**Density and lattice parameter a of crystals of space group I4mm that contain germanium: calculated values**

I calculated the density and lattice parameter a of 10 crystals of space group I4mm that contain germanium with PBE, using SIESTA, and the values are collected below. The mean atomic mass is taken from the formula and is not an output of the calculations.

| crystal | density (g/cm³) | a (Å) | mean atomic mass (u) |
|---|---|---|---|
| WGeO5 | 4.75 | 5.133 | 48.07 |
| BaNi2SiGe | 5.87 | 4.196 | 71.09 |
| BaInNi2Ge | 6.68 | 4.438 | 88.43 |
| BaNi2GeSn | 6.75 | 4.398 | 89.21 |
| BaNi2GePb | 7.77 | 4.444 | 106.91 |
| TiW2Si5Ge | 8.16 | 3.240 | 69.84 |
| NbW2Si5Ge | 8.65 | 3.265 | 74.85 |
| W2MoSi5Ge | 8.90 | 3.250 | 75.19 |
| TaSiGe | 9.95 | 3.347 | 93.89 |
| WSiGe | 10.72 | 3.294 | 94.85 |

As a tendency, the crystals whose lattice parameter a is larger have a lower density. This does not hold for BaNi2GePb and BaNi2SiGe. With 4.444 Å against 4.196 Å, BaNi2GePb has the larger lattice parameter a, yet its density is higher: 7.77 g/cm³ against 5.87 g/cm³.